Listed below are 12 point defects in crystals that contain zirconium with their distance to the site's neighbours and maximum gap near the Fermi level, each worked out in the unnamed plane-wave code with PBEsol.

| crystal | crystal structure | defect | mean distance to neighbours (Å) | max. gap near the Fermi level (eV) |
|---|---|---|---|---|
| Zr3Ti2Pb5O15 | Cm | Bi-doped, cell of 25 atoms | 2.33 | 2.09 |
| ZrTiSe4 | – | Sb-doped, sheet, cell of 36 atoms | 2.90 | 0.26 |
| Zr3Ni3Sb4 | I-43d | Co-doped, cell of 40 atoms | 2.61 | 0.43 |
| ZrSiO4 | I4_1/a | 3.12% N | 1.73 | 2.90 |
| Zr3TiO8 | P-43m | 12.5% N | 1.89 | 2.71 |
| Zr2HfGeO8 | Pm | Ga-doped, cell of 24 atoms | 1.93 | 3.99 |
| ZrPI | – | 11.1% Te, sheet | 2.95 | 1.31 |
| Zr2InPd2Sb | I-42d | Co-doped, cell of 24 atoms | 2.64 | 0.55 |
| ZrO2 | rutile | La-doped, cell of 24 atoms | 2.33 | 3.60 |
| ZrHfO4 | P-4m2 | 12.5% Bi | 2.19 | 2.95 |
| ZrZnN2 | P3m1 | P-doped, cell of 36 atoms | 2.46 | 1.74 |
| BaZrO3 | cubic perovskite | Br-doped, cell of 40 atoms | 2.51 | 3.05 |

The maximum gap near the Fermi level ranges from 0.26 eV for Sb-doped ZrTiSe4 up to 3.99 eV for Ga-doped Zr2HfGeO8. If you sort the crystals by distance to the site's neighbours, the maximum gap near the Fermi level generally falls as you go, if not at every single step. Not all crystals follow this pattern. The distance to the site's neighbours is larger for La-doped ZrO2 (2.33 Å) than for Zr3TiO8 with 12.5% N (1.89 Å), whereas the maximum gap near the Fermi level of La-doped ZrO2 (3.60 eV) is larger than that of Zr3TiO8 with 12.5% N (2.71 eV). Br-doped BaZrO3 is a further exception. Its distance to the site's neighbours is larger than that of Bi-doped Zr3Ti2Pb5O15 (2.51 Å against 2.33 Å), yet its maximum gap near the Fermi level is larger than that of Bi-doped Zr3Ti2Pb5O15 (3.05 eV against 2.09 eV). The 7 crystals that contain oxygen have a mean maximum gap near the Fermi level of 3.04 eV. The others average 0.86 eV.